Computed values: change in volume per atom and density of states near the Fermi level of point defects in crystals that contain antimony

Here we look at 6 point defects in crystals that contain antimony. For each one, the table gives the change in volume per atom and density of states near the Fermi level as calculated with PBEsol using SIESTA.

```
crystal     crystal structure    defect  change in volume (%)  DOS within 0.4 eV of the Fermi level (states/eV per atom)
MnAuSb           half-Heusler    25% Co                  -1.9                                                       0.78
Na2Mn2SbAs               P4mm    25% Cu                   8.5                                                       0.53
BaPd2BiSb                Pmm2    25% Au                   1.8                                                       0.44
AlInSbN                   R3m  14.3% Se                   5.4                                                       0.23
In2SbP                    R3m     25% S                   1.9                                                       0.15
AlInSbP                  P3m1    25% Mg                  -2.8                                                       0.15
```

In this set of crystals, the density of states near the Fermi level does not tell us much about the change in volume per atom. The two show no clear connection. The largest change in volume per atom belongs to Na2Mn2SbAs with 25% Cu, at 8.5 %. At the other end sits AlInSbP with 25% Mg, whose change in volume per atom of -2.8 % is the smallest in the table.